We start from a table of 18 sulfur vacancies. The columns give the maximum gap near the Fermi level and defect formation energy, which were obtained from PBEsol calculations run in the unnamed plane-wave code.

| crystal | crystal structure | defect | max. gap near the Fermi level (eV) | defect formation energy (eV) |
|---|---|---|---|---|
| SnS2 | – | S vacancy, sheet, cell of 35 atoms | 0.7 | 1.13 |
| SiS | – | S vacancy, sheet, cell of 47 atoms | 0.2 | 1.16 |
| MgS | P6_3mc | S vacancy (site 2 of 4), cell of 47 atoms | 2.0 | 1.35 |
| Hf3SnSe2S6 | – | S vacancy (next to 2 Hf and 1 Sn), sheet, cell of 35 atoms | 0.5 | 1.48 |
| Cs4Au6S5 | P31m | S vacancy (3-fold site), cell of 29 atoms | 2.0 | 1.57 |
| SrSnS3 | Pnma | S vacancy (next to 2 Sn), cell of 39 atoms | 0.3 | 1.62 |
| ZnS | zinc blende | S vacancy, cell of 31 atoms | 2.2 | 2.14 |
| Ge2SeS | – | S vacancy, sheet, cell of 35 atoms | 0.6 | 2.14 |
| KAuS | Cmcm | S vacancy, cell of 23 atoms | 2.1 | 2.28 |
| Cd3Se2S | Cm | S vacancy (site 1 of 2), cell of 35 atoms | 1.2 | 2.77 |
| CdS | zinc blende | S vacancy, cell of 31 atoms | 1.8 | 2.83 |
| Mg2SnS3 | Immm | S vacancy (site 2 of 2), cell of 29 atoms | 0.3 | 3.01 |
| W2MoS6 | – | S vacancy (next to 3 W), sheet, cell of 26 atoms | 1.3 | 3.01 |
| WMoS4 | – | S vacancy (next to 1 Mo and 2 W), sheet, cell of 35 atoms | 1.2 | 3.03 |
| Ca4ZrHf3S12 | Pm | S vacancy (site 10 of 12), cell of 39 atoms | 0.5 | 3.18 |
| Zn3Hg2S5 | R3m | S vacancy (site 3 of 5), cell of 29 atoms | 0.6 | 3.76 |
| Al2S3 | R-3c | S vacancy, cell of 39 atoms | 1.9 | 3.86 |
| Li2S | antifluorite | S vacancy, cell of 47 atoms | 1.9 | 4.70 |

Plotting defect formation energy against maximum gap near the Fermi level for this table would show a scatter without a clear trend. The largest maximum gap near the Fermi level in the table belongs to the S vacancy in ZnS (2.2 eV). The smallest belongs to the S vacancy in SiS (0.2 eV). The mean maximum gap near the Fermi level is 0.4 eV for the 4 crystals that contain tin and 1.4 eV for those that do not. We treat the defects as neutral and take the energies for atoms exchanged with the pure elements.